## Calculated band gap and lattice parameter a for crystals of space group P4_32_12

For 6 crystals of space group P4_32_12, the band gap and lattice parameter a were calculated at the r2SCAN level using the unnamed code. The results are collected in the following table.

| crystal | band gap (eV) | a (Å) |
|---|---|---|
| Cu2S | 0.888 | 4.06 |
| Ag2S | 0.167 | 4.50 |
| SiO2 | 6.343 | 4.98 |
| GeO2 | 4.199 | 4.98 |
| Si | 1.420 | 5.67 |
| Ge | 0.710 | 5.95 |

Knowing the band gap of a crystal in this table says little about its lattice parameter a.